Mean nearest-neighbour distance, band gap and bulk modulus for a set of crystals that contain tellurium

The table covers 7 crystals that contain tellurium. Their mean nearest-neighbour distance, band gap and bulk modulus were not measured but calculated, using LDA as implemented in VASP.

| crystal | structure | mean nearest-neighbour distance (Å) | band gap (eV) | bulk modulus (GPa) |
|---|---|---|---|---|
| Mg6SiTe2C | Fm-3m | 2.42 | 0.66 | 60 |
| Hg6TeSe3S2 | P3m1 | 2.59 | 0.00 | 57 |
| Au2HgSiTe4 | I-42m | 2.62 | 0.00 | 60 |
| Hg3TeS2 | P3m1 | 2.56 | 0.00 | 57 |
| CdTe | wurtzite | 2.78 | 0.67 | 46 |
| Zn3CdTe4 | P-43m | 2.63 | 1.05 | 53 |
| Cs2TeCl6 | Fm-3m | 2.76 | 2.31 | 19 |

Averaged over the 3 crystals that contain mercury, the band gap was 0.00 eV. For the remaining crystals the mean was 1.17 eV. In most pairs of crystals, the one with the larger band gap had the lower bulk modulus. An example that did not follow was Mg6SiTe2C against Hg6TeSe3S2. The band gap was 0.66 eV for Mg6SiTe2C and 0.00 eV for Hg6TeSe3S2, yet the bulk modulus of Mg6SiTe2C (60 GPa) was higher than that of Hg6TeSe3S2 (57 GPa).